## The density, formation energy, volume per atom and effective electron mass of crystals that contain cadmium

Here we turn to 9 crystals that contain cadmium. Their density, formation energy, volume per atom and effective electron mass, as calculated with revPBE+D3 in SIESTA, are listed in the table that follows. Calculations of this type leave open whether all the crystals listed can be made, and some of them have so far existed only on paper.

```
crystal,structure,density (g/cm³),formation energy (eV/atom),volume per atom (Å³),electron mass (mₑ)
Mg6ZnCdS8,Cmmm,3.329,-1.4157,18.086,0.314
CsRbCd2F6,Fm-3m,4.845,-2.6641,19.097,0.414
ZnBe2CdTeSe3,Cm,5.254,-0.5185,22.138,0.176
ZnBe2CdTe4,Cm,5.562,-0.2127,26.353,0.173
Cd3HgTe3S,Ima2,6.220,-0.3441,31.791,0.068
Cd3HgTe3S,Imm2,6.210,-0.3423,31.844,0.067
MgCd2Te2Se,P3m1,5.039,-0.5925,32.036,0.101
Mg2CdHgI8,Pm,4.723,-1.0755,40.343,0.408
MgCdI4,P2_1/m,4.413,-1.1381,40.413,0.339
```

The effective electron mass is largest for CsRbCd2F6, where it reaches 0.414 mₑ, and smallest for Cd3HgTe3S (Imm2), where it comes to 0.067 mₑ. In most cases, a crystal with a larger effective electron mass has a lower formation energy, though this should be read as a tendency rather than a strict rule. The tendency does not hold for ZnBe2CdTe4 and Cd3HgTe3S (Ima2). With a larger effective electron mass (0.173 mₑ against 0.068 mₑ), ZnBe2CdTe4 still has a higher formation energy (-0.2127 eV/atom against -0.3441 eV/atom). A similar effective electron mass does not guarantee a similar formation energy. For CsRbCd2F6 and Mg2CdHgI8 the effective electron mass is 0.414 mₑ and 0.408 mₑ, but the formation energy is -2.6641 eV/atom and -1.0755 eV/atom. If we separate out the 5 crystals that contain tellurium, their mean effective electron mass comes to 0.117 mₑ, compared with 0.369 mₑ for the others.